# Calculated density of states near the Fermi level, lattice parameter a and density of crystals with the rock-salt structure

Using VASP with rSCAN, we calculated the density of states near the Fermi level, lattice parameter a and density of 11 crystals with the rock-salt structure. Here are the numbers. The mean atomic mass in the table comes straight from the formula, not from the calculations.

```
crystal  DOS within 0.2 eV of the Fermi level (states/eV per atom)  a (Å)  density (g/cm³)  mean atomic mass (u)
VN                                                            0.83  4.097              6.3                  32.5
HfC                                                           0.12  4.627             12.8                  95.3
YS                                                            0.44  5.517              4.8                  60.5
TiN                                                           0.41  4.231              5.4                  30.9
NbC                                                           0.36  4.500              7.6                  52.5
ZrN                                                           0.32  4.582              7.3                  52.6
VC                                                            0.54  4.143              5.9                  31.5
CuO                                                           0.72  4.186              7.2                  39.8
HfN                                                           0.29  4.507             14.0                  96.2
ZnSe                                                          0.28  5.316              6.4                  72.2
CoO                                                           1.81  4.201              6.7                  37.5
```

For the density of states near the Fermi level, the range runs from 0.12 states/eV per atom for HfC up to 1.81 states/eV per atom for CoO. There is a tendency for a higher density of states near the Fermi level to come with a lower mean atomic mass, with some exceptions.

For CuO against TiN it works the other way: the higher density of states near the Fermi level belongs to CuO (0.72 states/eV per atom against 0.41 states/eV per atom), but the mean atomic mass of CuO is higher (39.8 u against 30.9 u). We can follow one group of the periodic table in the series TiN 0.41 states/eV per atom, ZrN 0.32 states/eV per atom, HfN 0.29 states/eV per atom. With each step down, the density of states near the Fermi level drops.